**Calculated mean nearest-neighbour distance, degree of spin polarisation near the Fermi level and net spin moment per atom for crystals of space group R-3m**

The table lists 9 crystals of space group R-3m. For each, it gives the mean nearest-neighbour distance, degree of spin polarisation near the Fermi level and net spin moment per atom. All values were calculated with PBEsol in VASP.

| crystal | mean nearest-neighbour distance (Å) | degree of spin polarisation (%) | net moment per atom (μB) |
|---|---|---|---|
| Co3PtGeS2 | 2.26 | 1.9 | 0.4 |
| GdYAs2 | 2.89 | 12.9 | 1.7 |
| CrMoC2 | 2.08 | 29.3 | 0.4 |
| InFe2Co4Si | 2.36 | 37.3 | 1.3 |
| AlCoNi2 | 2.46 | 43.8 | 0.5 |
| Co3Cu4 | 2.47 | 63.0 | 0.7 |
| DyScTe2 | 2.96 | 66.6 | 1.1 |
| CsNdTe2 | 3.31 | 99.8 | 0.8 |
| HfVO4 | 2.06 | 100.0 | 0.2 |

There is a trend here. Where the net spin moment per atom is larger, the mean nearest-neighbour distance is mostly larger as well. An exception is GdYAs2 compared with CsNdTe2. Its net spin moment per atom is larger: 1.7 μB versus 0.8 μB. Its mean nearest-neighbour distance is smaller: 2.89 Å versus 3.31 Å. CsNdTe2 has the largest mean nearest-neighbour distance in the table, at 3.31 Å. HfVO4 has the smallest, at 2.06 Å.